The table lists the distance to the site's neighbours, change in volume per atom and density of states near the Fermi level of 6 point defects in crystals that contain mercury. All values come from calculations with PBE in VASP 6.6.1.

\begin{tabular}{lrrrrr}
\hline
crystal & crystal structure & defect & mean distance to neighbours (Å) & change in volume (\%) & DOS within 0.4 eV of the Fermi level (states/eV per atom) \\
\hline
NaHg & Cmcm & 6.25\% Cd & 3.4480 & -1.339 & 0.39 \\
InHg & R-3m & 25\% Zn & 3.0696 & -4.625 & 0.43 \\
NaLiHg & P-6m2 & Ag-doped, cell of 36 atoms & 2.9390 & -0.269 & 0.45 \\
LiMgHgPd & F-43m & Zn-doped, cell of 32 atoms & 2.7087 & -1.415 & 0.34 \\
Hg4Pt & Im-3m & 5\% Mg & 2.6806 & -0.547 & 0.21 \\
RbHg4As3 & P4/mmm & 8.33\% Se & 2.4391 & 3.727 & 0.34 \\
\hline
\end{tabular}

No crystal here exceeds Ag-doped NaLiHg in density of states near the Fermi level (0.45 states/eV per atom), and none falls below Hg4Pt with 5% Mg (0.21 states/eV per atom). As a rule, the density of states near the Fermi level is higher where the distance to the site's neighbours is larger, with some exceptions. Against the trend, the density of states near the Fermi level of NaHg with 6.25% Cd is lower than that of Ag-doped NaLiHg, 0.39 states/eV per atom against 0.45 states/eV per atom, although its distance to the site's neighbours is larger, 3.4480 Å against 2.9390 Å. A similar distance to the site's neighbours does not mean a similar density of states near the Fermi level: Zn-doped LiMgHgPd has 2.7087 Å and 0.34 states/eV per atom, Hg4Pt with 5% Mg has 2.6806 Å and 0.21 states/eV per atom.